Computed values for crystals that contain indium: band gaps

Calculated band gaps are given for 10 crystals that contain indium. The calculations were done with PBE0@PBE in GPAW 26.7.0. Relaxation of the structures was done beforehand, with PBEsol. The mean atomic mass was not calculated here. It is given by the chemical formula alone.

| crystal | band gap (eV) | mean atomic mass (u) |
|---|---|---|
| AlGa2InO6 (R3) | 5.05 | 37.7 |
| In2SiGeO7 (Cm) | 5.01 | 40.2 |
| AlGaIn2O6 (P-6m2) | 4.18 | 42.2 |
| AlInGeSnO6 (R3) | 3.12 | 42.9 |
| Ga5InN6 (P3m1) | 2.61 | 45.6 |
| GaInO3 (R-3) | 4.09 | 46.5 |
| GaIn2P3 (I-4m2) | 2.29 | 65.4 |
| In2AgF3 (P-3m1) | 1.71 | 65.8 |
| Al4GaInSb2As4 (Cm) | 2.12 | 69.6 |
| InI (Cmcm) | 1.88 | 120.9 |

The band gap and the mean atomic mass tend to move in opposite directions. A larger band gap is mostly found with a lower mean atomic mass. Against this tendency, the mean atomic mass of GaInO3 (46.5 u) is higher than that of AlInGeSnO6 (42.9 u), although GaInO3 has a larger band gap (4.09 eV against 3.12 eV).